For 13 films with (11-20) faces, we calculated the band gap and ionisation energy with PBEsol, using VASP. The results are collected in the table below.

```
crystal             crystal structure                    film  band gap (eV)  ionisation energy (eV)
TiAlN2(11-20)                    P3m1                   6.3 Å           0.39                   3.554
Hg5Ge3Pb2S5(11-20)                  –  9 Å, Pb at the surface           0.58                   4.172
LaAgO2(11-20)                    R-3m                   7.6 Å           2.53                   4.267
GaSb(11-20)                  wurtzite                  12.9 Å           0.66                   4.621
AlGaInSb3(11-20)                 P3m1                   8.9 Å           0.67                   4.692
MgZnO2(11-20)                    R-3m                   9.0 Å           1.13                   4.844
Ge4SnTe2S3(11-20)                 R3m                   4.0 Å           1.03                   4.920
Si5Ge4C(11-20)                    R3m                   3.8 Å           0.57                   5.073
Al2PN(11-20)                      R3m                   3.4 Å           2.66                   5.922
ZnBe3Se2S2(11-20)                 R3m                   5.4 Å           1.81                   6.071
YAlO3(11-20)                     R-3c                  10.5 Å           4.11                   6.588
ScInO3(11-20)                     R3c                   8.1 Å           2.08                   6.619
Y3Al3S2O7(11-20)                    –   8 Å, S at the surface           3.05                   7.404
```

The band gap ranges from 0.39 eV for TiAlN2(11-20) to 4.11 eV for YAlO3(11-20). In general, the band gap is larger where the ionisation energy is higher, with some exceptions. Si5Ge4C(11-20) runs against this trend. Its ionisation energy is higher than that of LaAgO2(11-20) (5.073 eV against 4.267 eV), yet its band gap is smaller (0.57 eV against 2.53 eV). A similar ionisation energy does not imply a similar band gap, as YAlO3(11-20) and ScInO3(11-20) show: 6.588 eV and 6.619 eV in ionisation energy, but 4.11 eV and 2.08 eV in band gap.